Transverse speed of sound and density of crystals that contain copper

We calculated the transverse speed of sound and density of 16 crystals that contain copper with MACE-MPA-0, using MACE 0.3.16, and collected the results in the table below.

```
crystal      structure  transverse speed of sound (km/s)  density (g/cm³)
TiCoCuPt          Pmmm                              2.86           11.431
Ti2CuW2             Cm                              2.32           11.370
AlCuW             Imma                              2.90           11.190
Zr2CuOs         P4/mmm                              2.26           10.221
NiCuAg4Sn2        Pmm2                              1.40            9.402
Ni2CuSn           Pmmm                              2.58            9.323
NbCoCuAg          Pmmm                              2.04            9.139
Co3Cu       Cu3Au type                              3.15            8.927
Ni3Cu       Cu3Au type                              3.03            8.891
LuCoCuP2         I-4m2                              2.78            8.618
Al3NiCuPt         Amm2                              2.29            8.117
CuBiTe2           Pnma                              1.34            7.167
CuSnO3             R3c                              2.38            6.636
AlNiCu            Imma                              2.83            6.494
HfTiAlCuO6          R3                              3.17            6.479
MgZn2CuO4           Pm                              2.60            4.790
```

The density does not follow the transverse speed of sound in any clear way. TiCoCuPt has the highest density in the table, at 11.431 g/cm³. MgZn2CuO4 has the lowest density, at 4.790 g/cm³.

Compare Ni2CuSn and MgZn2CuO4. Their transverse speed of sound is nearly equal, 2.58 km/s and 2.60 km/s, while their density clearly differs, 9.323 g/cm³ and 4.790 g/cm³. The mean density is 5.968 g/cm³ among the 3 crystals that contain oxygen and 9.253 g/cm³ among the others.